For 14 crystals with the zinc-blende structure, the volume per atom and density were calculated with PBEsol+D4 using VASP. The results are tabulated below. No calculation was needed for the mean atomic mass, which followed from the formula.

| crystal | volume per atom (Å³) | mean atomic mass (u) | density (g/cm³) |
|---|---|---|---|
| HgTe | 33.8 | 164 | 8.1 |
| MnS | 14.6 | 43 | 5.0 |
| GaGe | 22.7 | 71 | 5.2 |
| CoO | 10.2 | 37 | 6.1 |
| CuI | 25.6 | 95 | 6.2 |
| BAs | 13.4 | 43 | 5.3 |
| AuW | 23.4 | 190 | 13.5 |
| GaP | 19.7 | 50 | 4.2 |
| ZnS | 18.9 | 49 | 4.3 |
| GaSb | 27.9 | 96 | 5.7 |
| CdSe | 27.7 | 96 | 5.7 |
| NiSb | 21.9 | 90 | 6.8 |
| BeTe | 21.6 | 68 | 5.2 |
| CdS | 24.4 | 72 | 4.9 |

HgTe had the largest volume per atom, at 33.8 Å³, and CoO the smallest, at 10.2 Å³. The volume per atom mostly rose with the mean atomic mass across the table. An exception appeared between AuW and GaSb. The mean atomic mass was 190 u for AuW and 96 u for GaSb, but the volume per atom was 23.4 Å³ and 27.9 Å³, so the volume per atom of AuW was smaller.